### Mean nearest-neighbour distance and work function of films with (100) faces that contain palladium

Listed here are 11 films with (100) faces that contain palladium together with their mean nearest-neighbour distance and work function, each obtained from a PBEsol calculation in the unnamed code.

| crystal | crystal structure | film | mean nearest-neighbour distance (Å) | work function (eV) |
|---|---|---|---|---|
| Hf10Hg2Pd3(100) | – | 8 Å, Hg at the surface | 2.84 | 3.5 |
| Hf10Ag2Pd3(100) | – | 8 Å, Ag at the surface | 2.83 | 3.6 |
| BaPdSiGe2(100) | I4mm | 6.8 Å | 2.65 | 3.7 |
| Ta5V3Pd(100) | – | 10 Å, V at the surface | 2.70 | 3.7 |
| Ta8Pd(100) | I4/mmm | 9.6 Å | 2.75 | 4.0 |
| Th5Fe4Pd6Si10(100) | – | 10 Å, Fe at the surface | 2.44 | 4.3 |
| InNiPdSb(100) | – | 7 Å, In at the surface | 2.54 | 4.5 |
| GaNiPdAs(100) | Pmn2_1 | 5.2 Å | 2.36 | 4.6 |
| Ni3Pd5Pt2Ge10(100) | – | 9 Å, Pt at the surface | 2.42 | 4.8 |
| Co3Pd2PtO6(100) | C2/m | 4.9 Å | 1.89 | 4.9 |
| Co4Pd2Ir(100) | – | 10 Å, Ir at the surface | 2.44 | 5.3 |

On the whole, the mean nearest-neighbour distance runs against the work function. Where the work function is larger, the mean nearest-neighbour distance is usually smaller. Not every pair follows it, however. For Co4Pd2Ir(100) the work function is 5.3 eV and for GaNiPdAs(100) it is 4.6 eV, so Co4Pd2Ir(100) has the larger work function, but its mean nearest-neighbour distance of 2.44 Å is larger than the 2.36 Å found for GaNiPdAs(100). The work function ranges from 3.5 eV for Hf10Hg2Pd3(100) to 5.3 eV for Co4Pd2Ir(100).